This table holds calculated values, not measured ones: the density and mean nearest-neighbour distance of 8 crystals of space group Pmm2, obtained with PET-OMAD-S+D3(BJ) in UPET. The mean atomic mass is not a result of the calculations. It follows from the formula.

| crystal | density (g/cm³) | mean nearest-neighbour distance (Å) | mean atomic mass (u) |
|---|---|---|---|
| Zr3HfO8 | 7.43 | 2.0631 | 48 |
| WMo3S8 | 6.17 | 2.3804 | 61 |
| Zn4TeSe2S | 5.43 | 2.4047 | 72 |
| BaSrZrTiO6 | 5.88 | 2.1294 | 46 |
| Al4Sb3P | 4.06 | 2.4979 | 63 |
| AlInSbAs | 5.10 | 2.5518 | 85 |
| Ta2O5 | 8.57 | 1.9240 | 63 |
| AlInAsP | 4.40 | 2.4266 | 62 |

On the whole, the mean nearest-neighbour distance is smaller where the density is higher, though not in every case. WMo3S8 and BaSrZrTiO6 go against this: with 6.17 g/cm³ against 5.88 g/cm³, WMo3S8 has the higher density, while its mean nearest-neighbour distance (2.3804 Å) is larger than that of BaSrZrTiO6 (2.1294 Å). If I take the 3 crystals that contain oxygen, their densities average 7.29 g/cm³. For the rest of the table the average is 5.03 g/cm³.